Listed below are the lattice parameter a and density of 10 crystals with the rutile structure, as calculated with PBE in Quantum ESPRESSO. It should be kept in mind that the mean atomic mass follows from the formula and is not a calculated result.

| crystal | a (Å) | mean atomic mass (u) | density (g/cm³) |
|---|---|---|---|
| MnO2 | 4.46 | 29 | 5.0 |
| Ti2N | 4.95 | 37 | 4.9 |
| GeS2 | 6.01 | 46 | 3.6 |
| PdO2 | 4.59 | 46 | 6.8 |
| TeO2 | 5.11 | 53 | 5.9 |
| BeF2 | 4.36 | 16 | 3.2 |
| TiO2 | 4.65 | 27 | 4.1 |
| GeO2 | 4.49 | 35 | 5.9 |
| ZrO2 | 4.90 | 41 | 5.2 |
| PbCl2 | 6.82 | 93 | 4.5 |

Values of the lattice parameter a range from 4.36 Å for BeF2 to 6.82 Å for PbCl2. In most cases, the mean atomic mass is higher where the lattice parameter a is larger. The tendency does not hold for Ti2N and PdO2. With a lattice parameter a of 4.95 Å, Ti2N exceeds PdO2 (4.59 Å), but its mean atomic mass, 37 u, is lower than that of PdO2, 46 u. In the comparison of TiO2 with GeO2, a similar deviation is observed. The larger lattice parameter a is found for TiO2, with 4.65 Å against 4.49 Å, while the mean atomic mass of TiO2, 27 u, is lower than the 35 u calculated for GeO2.

As is common for PBE, the calculated volumes are expected to be slightly too large and the densities slightly too small.